Tabulated are calculated elastic constant C11, elastic constant C13, mean nearest-neighbour distance and elastic constant C12 (MACE-MPA-0, MACE) for 13 crystals that contain tantalum.

\begin{tabular}{lrrrrr}
\hline
crystal & structure & C11 (GPa) & C13 (GPa) & mean nearest-neighbour distance (Å) & C12 (GPa) \\
\hline
Ta2NbN3 & P-6 & 485.78 & 266 & 2.07 & 319.5 \\
Ta3CrN4 & R-3m & 332.22 & 272 & 2.15 & 219.4 \\
Ta3W4 & I4mm & 322.51 & 159 & 2.71 & 202.8 \\
TaNbCo4 & R-3m & 343.66 & 183 & 2.52 & 188.9 \\
HfTaAl4C5 & R3m & 419.46 & 114 & 2.06 & 177.5 \\
TaW3 & P4\_2/mmc & 470.87 & 165 & 2.63 & 163.6 \\
TiTa3Nb4C4 & P3m1 & 423.68 & 146 & 2.18 & 160.7 \\
Ta3Nb3Si2 & R32 & 368.09 & 158 & 2.62 & 146.8 \\
Ta2Ni3Ru2Si8 & R3m & 194.41 & 161 & 2.41 & 127.0 \\
TaSn2BiO6 & R-3 & 102.19 & 37 & 2.14 & 91.3 \\
Ta4BrN & P4mm & 153.21 & 43 & 2.51 & 51.1 \\
Li2TaSbO6 & R3 & 227.47 & 83 & 1.99 & 39.4 \\
KLi2Ta2Nb2AgO12 & R3 & 140.30 & 37 & 2.00 & 27.0 \\
\hline
\end{tabular}

A higher elastic constant C13 tends to go with a higher elastic constant C12. Ta2Ni3Ru2Si8 and HfTaAl4C5 run against this trend. The elastic constant C13 of Ta2Ni3Ru2Si8 is higher (161 GPa against 114 GPa), but its elastic constant C12 is lower (127.0 GPa against 177.5 GPa). Extremes of elastic constant C12: Ta2NbN3 at 319.5 GPa and KLi2Ta2Nb2AgO12 at 27.0 GPa.